Table of electron affinity, ionisation energy and band gap for sheets that contain selenium

The table lists 7 sheets that contain selenium with their electron affinity, ionisation energy and band gap. All values were calculated with RPBE+D3 in VASP 6.6.1. A prior relaxation with PBE+D3(BJ) provided the structures for these calculations.

\begin{tabular}{lrrrr}
\hline
crystal & form & electron affinity (eV) & ionisation energy (eV) & band gap (eV) \\
\hline
Sn2SeS3 & 3 layers & 5.08 & 6.34 & 1.26 \\
SnSeS & single layer & 5.03 & 6.04 & 1.01 \\
Sn2Se3S & 2 layers & 5.17 & 5.96 & 0.79 \\
Ga2SeS & 2 layers & 3.64 & 5.51 & 1.87 \\
InSe & 3 layers & 4.49 & 5.41 & 0.92 \\
As2Se3 & 3 layers & 4.30 & 5.02 & 0.72 \\
BiSb3Te4Se2 & single layer & 4.15 & 4.90 & 0.75 \\
\hline
\end{tabular}

Among these crystals, the ionisation energy is highest for Sn2SeS3 (6.34 eV). It is lowest for BiSb3Te4Se2 (4.90 eV). In most cases, the crystal with the larger band gap also has the higher ionisation energy. Some pairs break this pattern.

Ga2SeS and SnSeS go against this tendency. Ga2SeS has the larger band gap of the two (1.87 eV against 1.01 eV). Yet its ionisation energy is lower (5.51 eV against 6.04 eV). For the 3 crystals that contain tin, the ionisation energy averages 6.11 eV. For all others it averages 5.21 eV.